**Longitudinal speed of sound, Poisson's ratio and Debye temperature for a set of crystals of three elements**

We calculated the longitudinal speed of sound, Poisson's ratio and Debye temperature for 10 crystals of three elements and collected the results in the table below. The method was PBEsol, and the program was VASP.

```
crystal          longitudinal speed of sound (km/s)  Poisson's ratio  elastic Debye temperature (K)
Rb3LiI4 (Pm-3m)                                2.36            0.296                            119
Rb4MoS4 (P-43m)                                2.93            0.288                            167
Zr2HfO6 (C2)                                   3.64            0.360                            196
Ga2InSb3 (P3m1)                                3.76            0.286                            219
TiSnS4 (Imma)                                  4.45            0.247                            308
Ta4NiPt (I422)                                 4.76            0.322                            321
GaIn3P4 (Amm2)                                 5.03            0.282                            319
BaMg3O4 (Pm-3m)                                6.76            0.264                            534
AlInO3 (C2/m)                                  6.76            0.314                            515
Si6SnC5 (P31m)                                 8.94            0.212                            766
```

The highest longitudinal speed of sound in the table belonged to Si6SnC5, with 8.94 km/s, and the lowest to Rb3LiI4, with 2.36 km/s. The Debye temperature and the longitudinal speed of sound tended to move together. Crystals whose Debye temperature was higher mostly had a longitudinal speed of sound that was higher. The trend did not hold for every pair. Ta4NiPt had the higher Debye temperature (321 K against 319 K), yet its longitudinal speed of sound (4.76 km/s) was lower than that of GaIn3P4 (5.03 km/s).